**Crystals that contain zirconium: density of states near the Fermi level and Fermi velocity**

The data set covers 11 crystals that contain zirconium. Their density of states near the Fermi level and Fermi velocity are computed values, from LDA calculations run in VASP 6.6.1. All structures were relaxed with PBEsol in an earlier step, and were not relaxed again for these calculations. Unlike the other columns, the mean atomic mass comes straight from the composition and involves no calculation of the crystal.

```
crystal           DOS within 0.2 eV of the Fermi level (states/eV per atom)  mean Fermi velocity (×10⁵ m/s)  mean atomic mass (u)
ZrTiN2 (R-3m)                                                           0.4                            6.75                  41.8
ZrCrCN (P4/mmm)                                                         0.7                            3.35                  42.3
ZrVSiC (R3m)                                                            0.8                            2.67                  45.6
ZrTiC (R3m)                                                             0.5                            3.27                  50.4
ZrC (rock salt)                                                         0.2                            5.61                  51.6
ZrNbCN (P4/mmm)                                                         0.4                            7.84                  52.5
ScZrVMn (Pmmm)                                                          1.8                            2.32                  60.5
ZrCu (CsCl type)                                                        1.3                            3.14                  77.4
ZrMoSnC (Pmm2)                                                          0.9                            3.04                  79.5
Zr2GaRh (Pmmm)                                                          0.9                            3.62                  88.8
ZrAg (P4/nmm)                                                           0.6                            4.79                  99.5
```

On the whole, density of states near the Fermi level and Fermi velocity move in opposite directions: where the density of states near the Fermi level is higher, the Fermi velocity tends to be lower. ZrCu and ZrVSiC go against this tendency. The density of states near the Fermi level of ZrCu is higher (1.3 states/eV per atom compared with 0.8 states/eV per atom), but its Fermi velocity, at 3.14 ×10⁵ m/s, is higher than the 2.67 ×10⁵ m/s of ZrVSiC. The 3 crystals that contain nitrogen have a mean Fermi velocity of 5.98 ×10⁵ m/s. For the remaining entries the mean is 3.56 ×10⁵ m/s. Of the crystals listed, ScZrVMn has the lowest Fermi velocity (2.32 ×10⁵ m/s) and ZrNbCN the highest (7.84 ×10⁵ m/s).